**Computed volume per atom and density across crystals of space group P-43m**

Table of volume per atom and density, calculated with PET-MAD-S 1.6 in UPET, covering 18 crystals of space group P-43m. Mean atomic mass comes straight from the formula, not from the calculations.

| crystal | mean atomic mass (u) | volume per atom (Å³) | density (g/cm³) |
|---|---|---|---|
| Si3GeC4 | 25.6 | 10.73 | 3.96 |
| Mg4ZrN4 | 27.2 | 13.14 | 3.43 |
| Ti4GeC3 | 37.5 | 15.23 | 4.09 |
| Si4Ge3C | 42.8 | 17.98 | 3.95 |
| Si5Ge3 | 44.8 | 21.08 | 3.53 |
| Al4As3P | 45.5 | 22.32 | 3.38 |
| SiSn3C4 | 54.0 | 14.46 | 6.20 |
| Cu4SnP4 | 55.2 | 18.19 | 5.04 |
| ScIn3N4 | 55.7 | 15.41 | 6.00 |
| Ga3AlAs4 | 67.0 | 22.84 | 4.87 |
| SiGe7 | 67.1 | 22.54 | 4.94 |
| Cu4IBr3 | 77.6 | 23.71 | 5.44 |
| Mg4CuAu3Sn4 | 102.2 | 21.63 | 7.85 |
| Zn3CdTe4 | 102.4 | 30.10 | 5.65 |
| Cd4Te3S | 108.1 | 32.59 | 5.51 |
| TaCu3Te4 | 110.2 | 26.47 | 6.92 |
| TaNbTl6Se8 | 133.2 | 31.66 | 6.99 |
| GaIn3Bi4 | 156.3 | 36.80 | 7.05 |

GaIn3Bi4 has the largest volume per atom, at 36.80 Å³. Si3GeC4 has the smallest, at 10.73 Å³. Most crystals with a higher mean atomic mass have a larger volume per atom too, but the trend is not strict.

The trend fails for SiSn3C4 and Si4Ge3C. Although the mean atomic mass of SiSn3C4 is higher (54.0 u, against 42.8 u), its volume per atom is smaller, at 14.46 Å³ against 17.98 Å³. ScIn3N4 and Si5Ge3 also go against the trend. ScIn3N4 has the higher mean atomic mass (55.7 u against 44.8 u), yet its volume per atom is smaller (15.41 Å³ against 21.08 Å³). The 4 crystals that contain carbon have a mean volume per atom of 14.60 Å³, the others one of 24.18 Å³.